Calculated longitudinal speed of sound and density of crystals of space group P-3m1 that contain oxygen

This section treats 19 crystals of space group P-3m1 that contain oxygen. The table gives their longitudinal speed of sound and density, each computed with MACE-MPA-0 in MACE.

<table>
<tr><th>crystal</th><th>longitudinal speed of sound (km/s)</th><th>density (g/cm³)</th></tr>
<tr><td>ScAl3O6</td><td>9.5</td><td>3.70</td></tr>
<tr><td>YScAl2O6</td><td>8.3</td><td>4.17</td></tr>
<tr><td>ReMo2O9</td><td>8.0</td><td>5.14</td></tr>
<tr><td>Al2GaInO6</td><td>7.6</td><td>5.27</td></tr>
<tr><td>ReW2O9</td><td>7.2</td><td>6.84</td></tr>
<tr><td>Ba3Zr2TiO9</td><td>6.7</td><td>5.96</td></tr>
<tr><td>MnAlIn2O6</td><td>6.7</td><td>5.77</td></tr>
<tr><td>ScAlCu2O4</td><td>6.6</td><td>4.65</td></tr>
<tr><td>Sr3TaNb2O9</td><td>6.6</td><td>6.33</td></tr>
<tr><td>LaYTi2O6</td><td>6.4</td><td>5.14</td></tr>
<tr><td>Nb3CO2</td><td>6.3</td><td>7.93</td></tr>
<tr><td>Sr3Ta2NbO9</td><td>6.2</td><td>7.08</td></tr>
<tr><td>Ti4In2CO</td><td>6.0</td><td>6.25</td></tr>
<tr><td>KBa2Ta3O9</td><td>5.9</td><td>8.03</td></tr>
<tr><td>AlInCu2O4</td><td>5.8</td><td>5.63</td></tr>
<tr><td>Ba3Nb2SnO9</td><td>4.8</td><td>5.86</td></tr>
<tr><td>Gd2O3</td><td>4.7</td><td>8.34</td></tr>
<tr><td>ScNiAu2O4</td><td>4.4</td><td>8.83</td></tr>
<tr><td>GaCu2BiO4</td><td>4.4</td><td>6.86</td></tr>
</table>

Crystals with a higher longitudinal speed of sound mostly have a lower density. One exception concerns ReW2O9 and AlInCu2O4: ReW2O9 has the higher longitudinal speed of sound, 7.2 km/s compared with 5.8 km/s, but its density, 6.84 g/cm³, is higher than the 5.63 g/cm³ of AlInCu2O4. For the density, ScNiAu2O4 marks the upper end of the table at 8.83 g/cm³, and ScAl3O6 marks the lower end at 3.70 g/cm³.